Computed work function, mean nearest-neighbour distance and surface energy of films that contain silicon

The work function, mean nearest-neighbour distance and surface energy in the following table were computed in CP2K 2026.2 with LDA, for 10 films that contain silicon.

```
crystal	crystal structure	film	work function (eV)	mean nearest-neighbour distance (Å)	surface energy (J/m²)
NaAlSi(100)	P4/nmm	6.2 Å	3.94	2.6734	0.826
TiSiGe(001)	C2/c	10.9 Å	4.00	2.5214	2.051
TiSi(100)	Cmmm	7.3 Å	4.11	2.5911	1.918
ZrTiSi3Ge(100)	C2	8.7 Å	4.35	2.5041	1.806
ZrTiSi2Ge2(110)	F222	4.3 Å	4.47	2.5235	1.534
ZrCuSiAs(100)	P4/nmm	7.3 Å	4.83	2.4658	1.942
Si2Ge2SnC(100)	Imm2	7.2 Å	4.87	2.1523	0.999
MoSiGe(100)	I4mm	11.4 Å	5.00	2.5700	2.720
CoNi2Si6(100)	Immm	5.6 Å	5.07	2.2768	1.890
CoNiSi4(100)	P4/nmm	7.5 Å	5.17	2.2742	1.878
```

Of all the crystals here, CoNiSi4(100) has the largest work function (5.17 eV), while NaAlSi(100) has the smallest (3.94 eV). The mean nearest-neighbour distance and the work function mostly move in opposite directions here: when the mean nearest-neighbour distance is larger, the work function tends to be smaller. This does not hold for MoSiGe(100) and ZrTiSi3Ge(100). Although MoSiGe(100) has a larger mean nearest-neighbour distance, 2.5700 Å against 2.5041 Å, its work function of 5.00 eV is larger than the 4.35 eV of ZrTiSi3Ge(100). CoNi2Si6(100) and Si2Ge2SnC(100) go against the tendency as well: CoNi2Si6(100) has the larger mean nearest-neighbour distance (2.2768 Å against 2.1523 Å), yet its work function of 5.07 eV is larger than the 4.87 eV of Si2Ge2SnC(100). If you separate the 4 crystals that contain titanium from the others, the mean work function comes to 4.23 eV for them and 4.81 eV for the rest.